## Calculated density of states near the Fermi level, density and volume per atom of crystals of space group P4/mmm that contain tungsten

For 16 crystals of space group P4/mmm that contain tungsten, the density of states near the Fermi level, density and volume per atom were calculated in SIESTA at the PBE level and are listed below.

```
crystal,DOS within 0.2 eV of the Fermi level (states/eV per atom),density (g/cm³),volume per atom (Å³)
TiNbAl5W,0.543,5.9,16.1
WMo3,0.547,12.3,16.0
TaRu3W4,0.929,16.2,15.6
PtW,0.788,20.2,15.6
Al5RhW2,0.665,8.3,15.2
IrW,0.441,20.6,15.2
Al5RuW2,0.569,8.3,15.2
RuW,0.991,15.7,15.0
TiRu2W,0.743,12.1,14.9
NbWSi4,0.240,7.6,14.2
CuW,0.797,14.6,14.1
WMoSi4,0.090,7.9,13.7
K2ZrWO6,0.095,5.5,13.6
NiW,0.965,15.0,13.5
CoWSi2,0.765,9.8,12.7
HfWO4,0.775,11.2,10.6
```

By and large, density increases along with density of states near the Fermi level across these crystals. One exception: HfWO4 has the higher density of states near the Fermi level (0.775 states/eV per atom against 0.441 states/eV per atom for IrW), yet its density (11.2 g/cm³) is lower than that of IrW (20.6 g/cm³). Density ranges from 5.5 g/cm³ for K2ZrWO6 up to 20.6 g/cm³ for IrW. For TiNbAl5W and WMo3, density of states near the Fermi level is almost identical at 0.543 states/eV per atom and 0.547 states/eV per atom, whereas density differs clearly, at 5.9 g/cm³ and 12.3 g/cm³.